# Minimum direct gap and effective electron mass for a set of crystals of two elements

For 6 crystals of two elements, we calculated the minimum direct gap and effective electron mass using WC as implemented in ABINIT, and the results are collected here. Structural relaxation was done separately, with PBEsol. The mean atomic mass comes from the formula alone and needs no calculation.

| crystal | minimum direct gap (eV) | mean atomic mass (u) | electron mass (mₑ) |
|---|---|---|---|
| SiO2 (I-42d) | 5.931 | 20.0 | 0.6 |
| GaP (wurtzite) | 1.285 | 50.3 | 0.2 |
| GeC (wurtzite) | 2.793 | 42.3 | 0.3 |
| LiF (rock salt) | 9.114 | 13.0 | 0.9 |
| Al4C3 (R-3m) | 1.949 | 20.6 | 0.3 |
| BaTe (rock salt) | 1.760 | 132.5 | 0.3 |

The effective electron mass ranges from 0.2 mₑ for GaP to 0.9 mₑ for LiF. Crystals with a larger effective electron mass tend to have a larger minimum direct gap as well.